Listed below are the Debye temperature and product of resistivity and mean free path of 9 crystals of four elements. All values were calculated with PBEsol using VASP.

```
crystal    structure  elastic Debye temperature (K)  resistivity × mean free path (×10⁻¹⁶ Ω m²)
ZrHfAsC         P3m1                            300                                      13.695
Al3NiIrRu       P3m1                            438                                      13.266
TaAlCoPt        P4mm                            389                                      12.826
Hf2WCN2         P3m1                            529                                      11.982
TaAlCoCu        P4mm                            402                                      11.668
YNi2B2C       I4/mmm                            538                                      10.329
TiNb2CN2        Amm2                            731                                      10.236
Hf2NbCN2        I4mm                            570                                       8.821
TiNbCN        P4/mmm                            824                                       7.055
```

The product of resistivity and mean free path ranges from 7.055 ×10⁻¹⁶ Ω m² for TiNbCN to 13.695 ×10⁻¹⁶ Ω m² for ZrHfAsC. A tendency is seen for the product of resistivity and mean free path to be smaller in crystals whose Debye temperature is higher. This does not hold for Al3NiIrRu and TaAlCoPt. The Debye temperature of Al3NiIrRu is higher, 438 K against 389 K, while its product of resistivity and mean free path is larger, 13.266 ×10⁻¹⁶ Ω m² against 12.826 ×10⁻¹⁶ Ω m². The 3 crystals that contain niobium have a mean product of resistivity and mean free path of 8.704 ×10⁻¹⁶ Ω m², the others one of 12.294 ×10⁻¹⁶ Ω m².